## Crystals with the bcc structure: lattice parameter a and density from calculation

For 18 crystals with the bcc structure, the lattice parameter a and density were calculated with LDA in VASP, and the table gathers the results.

```
crystal  a (Å)  density (g/cm³)
K        5.049             1.01
Na       4.050             1.15
Cl       3.322             3.21
Si       3.043             3.31
Y        3.900             4.98
As       3.297             6.95
In       3.677             7.66
Sb       3.709             7.93
Gd       3.874             8.99
Nb       3.247             9.01
Lu       3.754            11.01
Ag       3.183            11.11
Tc       3.033            11.55
Pd       3.056            12.38
Rh       3.010            12.54
W        3.140            19.72
Re       3.074            21.30
Pt       3.105            21.64
```

Across the table, lattice parameters a run from 3.010 Å for Rh to 5.049 Å for K. Crystals with a larger lattice parameter a tend to have a lower density.

One pair that goes against it is Lu and Si. Although Lu has the larger lattice parameter a, 3.754 Å compared with 3.043 Å, its density of 11.01 g/cm³ is higher than the 3.31 g/cm³ of Si. A close match in lattice parameter a does not guarantee one in density. Ag (3.183 Å) and W (3.140 Å) show this, with densities of 11.11 g/cm³ and 19.72 g/cm³.

Densities from LDA are usually slightly too high, because the calculated volumes are slightly smaller than measured.